Crystals of space group Cm and their volume per atom and density

In this section we compare 6 crystals of space group Cm. With PBEsol in VASP, we calculate their volume per atom and density, which the table lists.

```
crystal      volume per atom (Å³)  density (g/cm³)
Ba3SrHg2Bi4                37.641              7.7
Zn4Te3O                    24.269              5.6
Ta2BiPTe4O4                22.638              7.2
TaNb2CoRu8                 14.019             12.2
Fe2Co3Ni6Ru                10.703              9.6
TiWCN                       9.899             10.8
```

Most crystals follow one pattern here: the higher the density, the smaller the volume per atom. Ba3SrHg2Bi4 does not follow this trend. Its density is higher than that of Zn4Te3O (7.7 g/cm³ against 5.6 g/cm³), but its volume per atom is larger (37.641 Å³ against 24.269 Å³). In Ba3SrHg2Bi4 each atom has more room than in Zn4Te3O, but the atoms are heavier, at 174 u on average against 83 u. Density is mean atomic mass divided by volume per atom, so the greater mass makes Ba3SrHg2Bi4 the denser of the two. Of all the crystals here, Ba3SrHg2Bi4 shows the largest volume per atom, at 37.641 Å³, while TiWCN shows the smallest volume per atom, at 9.899 Å³.